Maximum instantaneous d-shell moment, quasiparticle mass enhancement and maximum lasting d-shell moment of crystals of space group P-6m2

For this exercise we computed the maximum instantaneous d-shell moment, quasiparticle mass enhancement and maximum lasting d-shell moment of 13 crystals of space group P-6m2 with PBEsol+DMFT, using w2dynamics 1.1.5 on the bands of Quantum ESPRESSO 7.5, and collected the results in the following table. All calculations start from structures that were relaxed with r2SCAN in a previous step. The DMFT results are for the paramagnetic state at 600 K.

| crystal | max. instantaneous moment of a d shell (μB) | mass enhancement | max. lasting moment of a d shell (μB) |
|---|---|---|---|
| CoCu7 | 1.652 | 2.325 | 1.134 |
| Sc7Ti | 1.780 | 1.090 | 0.545 |
| Ta2VRu2N5 | 1.681 | 1.244 | 0.325 |
| V2W3N5 | 1.729 | 1.144 | 0.156 |
| Mg2CrMoN4 | 1.873 | 1.342 | 0.152 |
| Pd3Pt | 0.735 | 1.175 | 0.120 |
| Nb2P3 | 1.721 | 1.095 | 0.120 |
| V3MoN4 | 1.672 | 1.198 | 0.080 |
| ZrTiN2 | 1.392 | 1.083 | 0.062 |
| TiTaAlC | 1.550 | 1.069 | 0.053 |
| ZrNbN2 | 1.575 | 1.022 | 0.048 |
| TaRuGe | 1.478 | 1.058 | 0.041 |
| Ti2W3N5 | 1.460 | 1.056 | 0.039 |

As for the quasiparticle mass enhancement, the two ends of the range are marked by CoCu7 with 2.325 and by ZrNbN2 with 1.022. As a rule, though not without exceptions, the crystals whose quasiparticle mass enhancement is larger are also those whose maximum lasting d-shell moment is larger. You can see an exception in V3MoN4 and Sc7Ti: V3MoN4 has the larger quasiparticle mass enhancement of the two, 1.198 compared with 1.090, and still its maximum lasting d-shell moment (0.080 μB) is smaller than that of Sc7Ti (0.545 μB). Compare Sc7Ti and ZrTiN2: their quasiparticle mass enhancement is almost the same (1.090 and 1.083), but their maximum lasting d-shell moment clearly differs, 0.545 μB against 0.062 μB.